### Calculated density of states near the Fermi level and mean nearest-neighbour distance for crystals of space group Pmm2

Calculated values of the density of states near the Fermi level and mean nearest-neighbour distance for 10 crystals of space group Pmm2 are collected in the table. The calculations used PBE in CP2K.

| crystal | DOS within 0.2 eV of the Fermi level (states/eV per atom) | mean nearest-neighbour distance (Å) |
|---|---|---|
| AlGaB2P4 | 0.3 | 2.16 |
| TiNi3Cu3W | 0.9 | 2.53 |
| Al4NiCu2Pt | 0.2 | 2.55 |
| NiPdPtRu3 | 1.5 | 2.58 |
| AlCd3Ni3As | 0.4 | 2.61 |
| Ti2TaMoSi4 | 0.4 | 2.62 |
| Zr2NbVSi4 | 0.7 | 2.65 |
| ZrTiSiGe | 0.4 | 2.65 |
| NiAg5Sn2 | 0.4 | 2.86 |
| GeSn2Pb5 | 0.2 | 2.88 |

No clear connection between density of states near the Fermi level and mean nearest-neighbour distance appears among the crystals listed. The 3 crystals that contain aluminium have a mean density of states near the Fermi level of 0.3 states/eV per atom. For the others, the mean is 0.6 states/eV per atom.